# Effective electron mass and band gap of crystals of three elements from calculation

We calculated the effective electron mass and band gap of 11 crystals of three elements with PBEsol as implemented in VASP, and the table that follows reports the values obtained. The structures used here were not relaxed in the present calculations but had previously been relaxed with PBE. The mean atomic mass in the table is not a result of the calculations but follows directly from the chemical formula.

| crystal | structure | mean atomic mass (u) | electron mass (mₑ) | band gap (eV) |
|---|---|---|---|---|
| GeC2O6 | C2 | 21.41 | 0.77 | 4.013 |
| Sc2Si2O7 | C2/m | 23.46 | 1.97 | 4.279 |
| MgGeN2 | P2_1/c | 31.24 | 0.24 | 2.196 |
| K3PS4 | I-42m | 34.56 | 0.49 | 2.516 |
| Si3SnS8 | C2 | 38.29 | 0.56 | 2.207 |
| SiSnC2 | P6_3mc | 42.70 | 0.31 | 1.029 |
| CsK5S6 | Amm2 | 43.40 | 0.53 | 1.407 |
| CdGeN2 | P2_1/c | 53.26 | 0.10 | 0.627 |
| BaTeO4 | I4_1/a | 54.82 | 0.48 | 2.553 |
| BaPtF6 | R-3 | 55.80 | 2.60 | 2.532 |
| Ga3In2P5 | C2 | 59.37 | 0.07 | 0.951 |

The calculated band gap reaches its largest value for Sc2Si2O7, namely 4.279 eV, and its smallest for CdGeN2, namely 0.627 eV. Crystals with a larger effective electron mass tend to have a larger band gap as well, although the trend is not strict. Not all crystals follow the trend, as Si3SnS8 and BaTeO4 show. The effective electron mass is larger for Si3SnS8 (0.56 mₑ versus 0.48 mₑ), but the band gap of Si3SnS8, 2.207 eV, is smaller than that of BaTeO4, 2.553 eV. The mean band gap amounts to 3.615 eV among the 3 crystals that contain oxygen and to 1.683 eV among the remaining ones.

Measured band gaps are usually larger than those calculated with PBEsol.